## Computed linear thermal expansion coefficient at 300 K and Young's modulus for a set of crystals that contain rubidium

Each row gives the linear thermal expansion coefficient at 300 K and Young's modulus of one of 7 crystals that contain rubidium, as calculated with PBEsol in Quantum ESPRESSO.

| crystal | linear thermal expansion at 300 K (×10⁻⁶/K) | Young's modulus (GPa) |
|---|---|---|
| Rb2BrCl (P4/mmm) | 40 | 19.46 |
| CsRbF2 (P4/mmm) | 38 | 31.52 |
| Rb4IBr3 (Pm-3m) | 43 | 16.48 |
| CsRbCl2 (P4/mmm) | 39 | 18.97 |
| Rb2Se (antifluorite) | 28 | 18.31 |
| RbYO2 (R-3m) | 13 | 128.94 |
| CsRbPdC2 (P3m1) | 20 | 35.82 |

Young's modulus ranges from 16.48 GPa for Rb4IBr3 to 128.94 GPa for RbYO2. Crystals with a larger linear thermal expansion coefficient at 300 K mostly have a lower Young's modulus. Rb2BrCl and Rb2Se do not fit. The linear thermal expansion coefficient at 300 K is larger for Rb2BrCl (40 ×10⁻⁶/K against 28 ×10⁻⁶/K), while the Young's modulus of Rb2BrCl is higher (19.46 GPa against 18.31 GPa).